For 6 crystals of space group P-62m, effective electron mass and lattice parameter c were calculated with LDA in GPAW and are tabulated below.

```
crystal,electron mass (mₑ),c (Å)
NaSrP,0.249,4.40
NaCaP,0.290,4.23
BaNaP,0.297,4.60
SrLiP,0.335,4.27
CaLiP,0.347,4.07
K5SCl3,0.486,4.20
```

K5SCl3 shows the largest effective electron mass here (0.486 mₑ), while NaSrP shows the smallest (0.249 mₑ). A larger effective electron mass mostly goes with a smaller lattice parameter c. An exception: BaNaP has the larger effective electron mass (0.297 mₑ against 0.249 mₑ for NaSrP) but a larger lattice parameter c (4.60 Å against 4.40 Å). Averaged over the 3 crystals that contain sodium, the effective electron mass is 0.279 mₑ. For the rest it is 0.389 mₑ.